### Longitudinal speed of sound, elastic constant C11 and minimum optical phonon frequency of crystals of space group R3

The table below gives the longitudinal speed of sound, elastic constant C11 and minimum optical phonon frequency of 16 crystals of space group R3. All values were obtained from r2SCAN calculations carried out in the unnamed code.

<table>
<tr><th>crystal</th><th>longitudinal speed of sound (km/s)</th><th>C11 (GPa)</th><th>min. optical phonon at Γ (cm⁻¹)</th></tr>
<tr><td>MgHf2ZnO6</td><td>5.697</td><td>309</td><td>116.23</td></tr>
<tr><td>Lu2AlGaO6</td><td>5.782</td><td>363</td><td>122.79</td></tr>
<tr><td>LuScAlBiO6</td><td>5.896</td><td>302</td><td>110.33</td></tr>
<tr><td>Li2TaNbO6</td><td>6.183</td><td>223</td><td>150.58</td></tr>
<tr><td>MgZnSn2O6</td><td>6.434</td><td>309</td><td>129.11</td></tr>
<tr><td>Co3IrSi4</td><td>6.678</td><td>387</td><td>146.53</td></tr>
<tr><td>Sc2AlBiO6</td><td>6.747</td><td>302</td><td>113.45</td></tr>
<tr><td>ScGaIn2O6</td><td>6.840</td><td>330</td><td>141.94</td></tr>
<tr><td>Al3BiO6</td><td>7.172</td><td>378</td><td>132.26</td></tr>
<tr><td>MgZnGe2O6</td><td>7.398</td><td>381</td><td>137.95</td></tr>
<tr><td>LuAl3O6</td><td>7.675</td><td>410</td><td>157.02</td></tr>
<tr><td>AlGa5N6</td><td>7.914</td><td>370</td><td>150.10</td></tr>
<tr><td>Sc2AlN3</td><td>8.258</td><td>265</td><td>171.81</td></tr>
<tr><td>Sc2AlGaO6</td><td>8.358</td><td>372</td><td>201.30</td></tr>
<tr><td>MgZnSi2O6</td><td>8.887</td><td>460</td><td>158.21</td></tr>
<tr><td>ScAl3O6</td><td>9.980</td><td>435</td><td>246.19</td></tr>
</table>

Of the crystals considered, ScAl3O6 has the highest minimum optical phonon frequency, at 246.19 cm⁻¹, whereas LuScAlBiO6, at 110.33 cm⁻¹, has the lowest. The minimum optical phonon frequency and the longitudinal speed of sound broadly increase together across the table.

The comparison of Li2TaNbO6 with Al3BiO6 runs counter to this trend. Although Li2TaNbO6 has the higher minimum optical phonon frequency of the two (150.58 cm⁻¹ against 132.26 cm⁻¹), its longitudinal speed of sound is lower (6.183 km/s against 7.172 km/s). The mean minimum optical phonon frequency is 118.68 cm⁻¹ for the 3 crystals that contain bismuth and 156.14 cm⁻¹ for those that do not. The series MgZnSi2O6 158.21 cm⁻¹, MgZnGe2O6 137.95 cm⁻¹, MgZnSn2O6 129.11 cm⁻¹ differs only in one element, taken successively down a group, and the minimum optical phonon frequency falls monotonically along it. The minimum optical phonon frequency of Li2TaNbO6 (150.58 cm⁻¹) is close to that of AlGa5N6 (150.10 cm⁻¹), whereas their longitudinal speeds of sound differ appreciably (6.183 km/s and 7.914 km/s).